Calculated mean nearest-neighbour distances of crystals of space group I-4

We calculated the mean nearest-neighbour distances of 14 crystals of space group I-4. The method was SevenNet-l3i5+D3(BJ), and the program was SevenNet. Note one point about the mean atomic mass. It is taken from the formula, not calculated.

\begin{tabular}{lrr}
\hline
crystal & mean atomic mass (u) & mean nearest-neighbour distance (Å) \\
\hline
In2CdTe4 & 121.78 & 2.82 \\
GaIn4As5 & 90.36 & 2.56 \\
Al4GaAs5 & 55.23 & 2.46 \\
AlInCu2Se4 & 73.10 & 2.43 \\
AlGaAg2S4 & 55.09 & 2.33 \\
CaZrTiPbO6 & 48.24 & 2.10 \\
ScSbO4 & 38.45 & 1.90 \\
Ge5SnN8 & 42.42 & 1.86 \\
HfGe5N8 & 46.69 & 1.86 \\
HfZn4SiO8 & 42.58 & 1.84 \\
ScNbGe2O8 & 34.26 & 1.84 \\
SiGe5N8 & 35.95 & 1.81 \\
Zr2SiGeO8 & 34.26 & 1.80 \\
Si5GeN8 & 23.22 & 1.75 \\
\hline
\end{tabular}

The mean nearest-neighbour distance ranges from 1.75 Å for Si5GeN8 to 2.82 Å for In2CdTe4. In most cases, a crystal with a higher mean atomic mass also has a larger mean nearest-neighbour distance. This is a tendency, not a law. ScSbO4 and HfZn4SiO8 are a counterexample. With 42.58 u against 38.45 u, HfZn4SiO8 has the higher mean atomic mass. But its mean nearest-neighbour distance is smaller: 1.84 Å, against 1.90 Å for ScSbO4.